Using CP2K 2026.2 with PBE, we computed the densities of states near the Fermi level of 9 crystals that contain tin. The table gives the values. We did not relax the structures again. They had been relaxed earlier with LDA. The mean atomic mass was not a result of the calculations. It follows from the formula.

```
crystal             DOS within 0.2 eV of the Fermi level (states/eV per atom)  mean atomic mass (u)
AuSn (NiAs type)                                                        0.315                157.84
CdSnTe2 (R-3m)                                                          0.273                121.58
In2CuIrSn2 (R-3m)                                                       0.462                120.47
Li2AgAuSn2 (P-6m2)                                                      0.258                 92.69
Ru2SnPbO6 (P4/mmm)                                                      0.963                 62.40
Ca2TaSnO6 (P4/mmm)                                                      0.404                 47.58
In2SiSnO6 (I4/m)                                                        0.290                 47.24
MoSnO4 (Cmmm)                                                           0.316                 46.44
Al4SnC2 (R3m)                                                           0.216                 35.81
```

The highest density of states near the Fermi level in the table was found for Ru2SnPbO6, at 0.963 states/eV per atom. The lowest density of states near the Fermi level was that of Al4SnC2, at 0.216 states/eV per atom. In this table, the mean atomic mass and the density of states near the Fermi level showed no clear relation to each other.